## Notes on volume per atom and density in crystals that contain mercury

Table of volume per atom and density, calculated with PBE in VASP 6.6.1, covering 9 crystals that contain mercury. Mean atomic masses were taken from the formulae and are not outputs of the runs.

| crystal | mean atomic mass (u) | volume per atom (Å³) | density (g/cm³) |
|---|---|---|---|
| HgS6 (Pm-3m) | 56 | 35.9 | 2.597 |
| Cd5HgS6 (P3m1) | 80 | 26.3 | 5.019 |
| SrHgN (P4/mmm) | 101 | 39.6 | 4.222 |
| HgGeSe3 (P4mm) | 102 | 28.2 | 6.010 |
| Hg3P2 (P-3m1) | 133 | 22.8 | 9.689 |
| YHgTe2 (P-4m2) | 136 | 42.6 | 5.312 |
| Hg2Si (antifluorite) | 143 | 23.8 | 9.971 |
| InHg (WC type) | 158 | 27.2 | 9.628 |
| HgTe (P6/mmm) | 164 | 34.5 | 7.907 |

On the whole, crystals with a higher density also have a higher mean atomic mass, though not without exception. Compare Hg3P2 with HgTe: Hg3P2 has the higher density (9.689 g/cm³ against 7.907 g/cm³) but the lower mean atomic mass (133 u against 164 u). Density is mean atomic mass over volume per atom. The atoms of HgTe are heavier than those of Hg3P2, but they occupy 34.5 Å³ each against 22.8 Å³, and that is why HgTe comes out less dense. Hg2Si has the highest density, at 9.971 g/cm³. HgS6 has the lowest, at 2.597 g/cm³.